Table of effective electron mass and density, crystals that contain antimony

Calculated effective electron mass and density for 10 crystals that contain antimony follow. Method: LDA, program: SIESTA.

| crystal | structure | electron mass (mₑ) | density (g/cm³) |
|---|---|---|---|
| K2Mg2SbAs | Imma | 0.1 | 3.23 |
| Li5SbO5 | C2/m | 0.6 | 3.70 |
| Al6Sb3As2P | P3m1 | 0.4 | 3.90 |
| BaCa2Sb2 | P-3m1 | 0.5 | 4.22 |
| MgZnSi2Sb2As2 | C2 | 0.1 | 4.47 |
| Al3GaSb3As | Cm | 0.1 | 4.53 |
| Al4GaSb5 | Imm2 | 0.2 | 4.57 |
| AlGaSbAs | P3m1 | 0.1 | 4.80 |
| ScSbTeSe2 | R3m | 0.6 | 5.80 |
| Cs2NbSbO6 | Fm-3m | 0.3 | 7.01 |

No clear link between density and effective electron mass appears in these data. At the top of the density range is Cs2NbSbO6 with 7.01 g/cm³. At the bottom is K2Mg2SbAs with 3.23 g/cm³.